## Crystals that contain cadmium compared by effective hole mass and elastic constant C33

For 14 crystals that contain cadmium, the effective hole mass and elastic constant C33 were calculated with PBEsol in GPAW. The results are listed in the table below.

| crystal | structure | hole mass (mₑ) | C33 (GPa) |
|---|---|---|---|
| MgZnCdS3 | P3m1 | 0.5 | 110.78 |
| Cd2TeSe | P-4m2 | 0.1 | 57.88 |
| Zn2CdTe2Se | I-4m2 | 0.2 | 68.95 |
| ZnCdTe2 | R3m | 0.2 | 82.57 |
| MgCdSeS | R3m | 0.4 | 124.38 |
| CdS | wurtzite | 0.3 | 96.40 |
| Be3CdSe3S | R3m | 0.5 | 136.20 |
| CdZnS2 | P-4m2 | 0.3 | 92.76 |
| BeCdSeS | R3m | 0.4 | 143.90 |
| CdF2 | rutile | 2.3 | 157.33 |
| MgZnCd2O4 | P3m1 | 0.3 | 192.39 |
| ZnCdSe2 | P-4m2 | 0.2 | 77.98 |
| LiAlCd2Te4 | I-42m | 0.3 | 45.26 |
| ZnCdTe2 | P-4m2 | 0.2 | 63.06 |

As a rule, a larger effective hole mass goes with a higher elastic constant C33, though not in every case. The tendency does not hold for MgZnCdS3 and MgZnCd2O4. The effective hole mass of MgZnCdS3, 0.5 mₑ, is larger than that of MgZnCd2O4, 0.3 mₑ, but its elastic constant C33, 110.78 GPa, is lower than the 192.39 GPa of MgZnCd2O4.